Here we compare 14 films that contain germanium by their ionisation energy and minimum direct gap. The values are not measured but calculated, with PBEsol in GPAW.

| crystal | crystal structure | film | ionisation energy (eV) | minimum direct gap (eV) |
|---|---|---|---|---|
| ZrGeO4(010) | Cmmm | 10.0 Å | 6.97 | 0.657 |
| Si2GeC(010) | Cm | 6.8 Å | 5.02 | 0.437 |
| Ge3Sn(010) | P2_1/m | 6.2 Å, H-capped | 4.97 | 1.833 |
| Ge2SeS(010) | Cm | 7.7 Å | 4.90 | 0.890 |
| HfGeN2O(010) | Cc | 12.3 Å | 4.88 | 1.908 |
| GeSnPb3C3(11-20) | P3m1 | 3.9 Å | 4.78 | 0.739 |
| Si3Ge(100) | Fmm2 | 7.8 Å, H-capped | 4.78 | 1.259 |
| Cu2GeSe3(100) | Imm2 | 4.0 Å | 4.77 | 0.555 |
| SiGe3(11-20) | P3m1 | 7.9 Å, H-capped | 4.69 | 1.722 |
| Ge3SnTe4(010) | Cm | 6.3 Å | 4.67 | 0.549 |
| GeSn2Te2S(11-20) | P3m1 | 8.4 Å | 4.64 | 0.751 |
| GeSn(110) | zinc blende | 6.5 Å, H-capped | 4.60 | 1.200 |
| Ge5Sn(100) | I-4m2 | 6.2 Å, H-capped | 4.48 | 1.000 |
| Si4GeSn(010) | Imm2 | 8.0 Å, H-capped | 4.45 | 0.786 |

No crystal in the table exceeds HfGeN2O(010) in minimum direct gap, which reaches 1.908 eV there, and none falls below Si2GeC(010), at 0.437 eV. The minimum direct gap and the ionisation energy of these crystals do not appear to be related in any clear way.